## A table of substitution energy and density of states near the Fermi level for gallium-doped crystals that contain silicon

The table gives calculated substitution energy and density of states near the Fermi level for 10 gallium-doped crystals that contain silicon. The calculations were done in GPAW 26.7.0 at the PBE level.

| crystal | crystal structure | defect | substitution energy (eV) | DOS within 0.4 eV of the Fermi level (states/eV per atom) |
|---|---|---|---|---|
| Ta2Si | I4/mcm | Ga-doped, cell of 24 atoms | 1.076 | 0.60 |
| CaMnSi | P4/nmm | Ga-doped, cell of 24 atoms | 0.804 | 0.74 |
| Co3NiSi8 | Pmmm | Ga-doped, cell of 24 atoms | 0.607 | 0.31 |
| SiGe6C | P3m1 | Ga-doped, cell of 32 atoms | 0.307 | 0.14 |
| SnGeSiC | R3m | Ga-doped, cell of 32 atoms | 0.270 | 0.24 |
| TaPt4MoSi6 | Pm | Ga-doped, cell of 24 atoms | 0.193 | 0.26 |
| Si5Ge3C2 | R3m | Ga-doped, cell of 30 atoms | 0.113 | 0.15 |
| SiGe3Sn2 | P3m1 | Ga-doped, cell of 24 atoms | -0.149 | 0.13 |
| Si3Ge4Sn | R3m | Ga-doped, cell of 32 atoms | -0.224 | 0.09 |
| Si3Ge3C2 | R3m | Ga-doped, cell of 32 atoms | -0.710 | 0.09 |

When we compare the substitution energy with the density of states near the Fermi level, we see that a higher substitution energy usually comes with a higher density of states near the Fermi level. Ga-doped SiGe6C and Ga-doped TaPt4MoSi6 depart from this pattern. The substitution energy is higher for Ga-doped SiGe6C (0.307 eV) than for Ga-doped TaPt4MoSi6 (0.193 eV), yet the density of states near the Fermi level of Ga-doped SiGe6C, at 0.14 states/eV per atom, is lower than the 0.26 states/eV per atom found for Ga-doped TaPt4MoSi6. On average, the substitution energy is -0.065 eV for the 6 crystals that contain germanium and 0.670 eV for the rest. The highest substitution energy we found belongs to Ga-doped Ta2Si, at 1.076 eV. The lowest belongs to Ga-doped Si3Ge3C2, at -0.710 eV. Every defect is neutral, and the energies count atoms as coming from or going to the pure elements.